Logged here are 13 calcium-doped crystals with their change in volume per atom and density of states near the Fermi level, computed at the HSE06 level using the unnamed code.

| crystal | crystal structure | defect | change in volume (%) | DOS within 0.4 eV of the Fermi level (states/eV per atom) |
|---|---|---|---|---|
| SrPt2Si | P6_222 | Ca-doped, cell of 36 atoms | −0.53 | 0.30 |
| Mg3Sc2Ru | P4/mmm | Ca-doped, cell of 54 atoms | 1.66 | 0.34 |
| YB4 | P4/mbm | Ca-doped, cell of 40 atoms | 0.35 | 0.10 |
| K2AuBr4 | P4/mmm | Ca-doped, cell of 28 atoms | −2.17 | 0.25 |
| Au5Sn | R32 | Ca-doped, cell of 24 atoms | 0.88 | 0.24 |
| TaC | rock salt | Ca-doped, cell of 54 atoms | 0.72 | 0.23 |
| BaSi2 | P6/mmm | Ca-doped, cell of 36 atoms | −1.29 | 0.46 |
| Y4ScAs5 | I4/m | Ca-doped, cell of 40 atoms | 1.21 | 0.11 |
| Pd | fcc | Ca-doped, cell of 27 atoms | 1.93 | 1.21 |
| IrO2 | P4_2/mnm | Ca-doped, cell of 24 atoms | 3.93 | 0.33 |
| Sr6TaO8 | Fm-3m | Ca-doped, cell of 30 atoms | −1.34 | 0.19 |
| Ba2Nb5O9 | P4/mmm | Ca-doped, cell of 32 atoms | −1.09 | 0.11 |
| WSi2 | I4/mmm | Ca-doped, cell of 27 atoms | 3.42 | 0.15 |

Density of states near the Fermi level and change in volume per atom do not appear to be connected in any clear way across these crystals. The largest change in volume per atom in the table belongs to Ca-doped IrO2 (3.93 %), and the smallest to Ca-doped K2AuBr4 (−2.17 %).